Computed Young's modulus, lattice parameter c and basal-plane Drude plasma energy for a set of crystals of space group I4mm that contain nitrogen

Listed below are 12 crystals of space group I4mm that contain nitrogen with their Young's modulus, lattice parameter c and basal-plane Drude plasma energy. All values were computed with PBEsol using the unnamed code.

| crystal | Young's modulus (GPa) | c (Å) | basal-plane Drude plasma energy (eV) |
|---|---|---|---|
| HfTi2C2N | 478 | 13.0615 | 4.92 |
| Ti2VC2N | 513 | 12.6823 | 5.44 |
| HfTi2CN2 | 474 | 13.1539 | 6.53 |
| ZrHfAlN3 | 459 | 13.2517 | 6.60 |
| Zr2NbCN2 | 420 | 13.6048 | 7.56 |
| Nb2VCN2 | 416 | 12.8812 | 7.58 |
| Ti2MoCN2 | 411 | 12.8339 | 7.59 |
| ZrHfTiN3 | 417 | 13.3342 | 8.01 |
| HfNbVN3 | 294 | 13.1636 | 8.06 |
| HfTiNbN3 | 408 | 13.1769 | 8.81 |
| TiTaNbN3 | 441 | 12.9576 | 9.76 |
| HfTaNbN3 | 345 | 13.3358 | 9.93 |

A higher Young's modulus mostly goes with a lower basal-plane Drude plasma energy in these crystals. A deviation: TiTaNbN3 has Young's modulus 441 GPa and basal-plane Drude plasma energy 9.76 eV, while Ti2MoCN2 has Young's modulus 411 GPa and basal-plane Drude plasma energy 7.59 eV. Although the Young's modulus of TiTaNbN3 is higher, its basal-plane Drude plasma energy is higher. Mean Young's modulus: 387 GPa for the 6 crystals that contain niobium, 459 GPa for the rest.

Whether each of these crystals can actually be made is not determined by such calculations, and some are known only on paper.